The following 6 crystals that contain arsenic were calculated with LDA in VASP 6.6.1, and the table gives their band gap and effective hole mass. Structures were taken from a prior relaxation with PBEsol. The column of mean atomic mass is included for reference and is determined by composition alone.

```
crystal      structure  band gap (eV)  mean atomic mass (u)  hole mass (mₑ)
Pb2SbAs3O12       P312           1.90                  52.9            0.63
Al5As4P           Imm2           1.31                  46.6            0.25
Al3As2P           P3m1           1.27                  43.6            0.27
Al4SbAs3           R3m           0.60                  56.8            0.25
AlIn2AsP2         P3m1           0.56                  65.6            0.13
RuAsP           Pmn2_1           0.33                  69.0            0.89
```

In general, the mean atomic mass is lower where the band gap is larger. The relation is a tendency, not a rule. A counterexample is Pb2SbAs3O12 against Al3As2P: its band gap is larger (1.90 eV against 1.27 eV), but its mean atomic mass of 52.9 u is higher than the 43.6 u of Al3As2P. Pb2SbAs3O12 has the largest band gap in this set (1.90 eV). The smallest value is that of RuAsP (0.33 eV).